**Band gap, ionisation energy and electron affinity for a set of films that contain silicon**

The following table summarises the band gap, ionisation energy and electron affinity of 6 films that contain silicon, each calculated with HSE06 as implemented in Quantum ESPRESSO 7.5. All structures were taken from an earlier relaxation with r2SCAN.

```
crystal,crystal structure,film,band gap (eV),ionisation energy (eV),electron affinity (eV)
TiSi3C4(11-20),P3m1,4.7 Å,0.49,4.96,4.48
SiO2(0001),P3_221,9.1 Å,5.49,9.55,4.06
CrSi2(0001),P6_222,10.5 Å,0.32,4.21,3.90
La3SiI5(001),P-1,9.1 Å,1.05,4.28,3.24
TiSiO4(010),Pmc2_1,15.3 Å,4.72,7.58,2.87
SiC(10-10),P6_3mc,"5.3 Å, H-capped",4.26,5.73,1.46
```

Looking down the table, one sees that the ionisation energy mostly follows the band gap: crystals with a larger band gap usually have a higher ionisation energy. La3SiI5(001) is an exception to this trend: its band gap is larger than that of TiSi3C4(11-20) (1.05 eV against 0.49 eV), yet its ionisation energy is lower (4.28 eV against 4.96 eV). The band gap ranges from 0.32 eV for CrSi2(0001) to 5.49 eV for SiO2(0001).